### Volume per atom, formation energy, density and density of states near the Fermi level across a set of crystals that contain tungsten

For 9 crystals that contain tungsten, we calculated the volume per atom, formation energy, density and density of states near the Fermi level with r2SCAN+SOC in the unnamed plane-wave code, and the results are listed in the table.

| crystal | structure | volume per atom (Å³) | formation energy (eV/atom) | density (g/cm³) | DOS within 0.2 eV of the Fermi level (states/eV per atom) |
|---|---|---|---|---|---|
| WMoSi4 | P4/mmm | 13.4 | -0.3801 | 8.111 | 0.07 |
| WSi2C3 | P3m1 | 11.2 | 0.0630 | 6.834 | 0.24 |
| Nb4WC2N3 | P-6m2 | 10.9 | -0.9089 | 9.482 | 0.35 |
| TaWMo2N2 | P4mm | 12.1 | -0.5171 | 13.339 | 0.36 |
| TaW5Mo2 | I4/mmm | 16.1 | -0.0454 | 16.709 | 0.41 |
| WMoSiC | Pmm2 | 12.9 | 0.0528 | 10.319 | 0.45 |
| Ta3WSi2 | Fmm2 | 15.6 | -0.4927 | 13.897 | 0.64 |
| WN | rock salt | 10.2 | 0.3307 | 16.144 | 0.66 |
| RhIrW6 | Pm-3 | 15.5 | 0.0476 | 18.739 | 0.95 |

- You will see that density and density of states near the Fermi level tend to rise together: where the density is higher, the density of states near the Fermi level is mostly higher as well.
- The tendency does not hold everywhere. Take TaW5Mo2 and Ta3WSi2: TaW5Mo2 has the higher density, 16.709 g/cm³ against 13.897 g/cm³, but its density of states near the Fermi level of 0.41 states/eV per atom is lower than the 0.64 states/eV per atom of Ta3WSi2.
- It helps to group the crystals. Those that contain carbon, 3 in all, have a mean density of 8.878 g/cm³, while the others come to 14.490 g/cm³.
- If we sort the table by density, RhIrW6 comes out on top with 18.739 g/cm³ and WSi2C3 at the bottom with 6.834 g/cm³.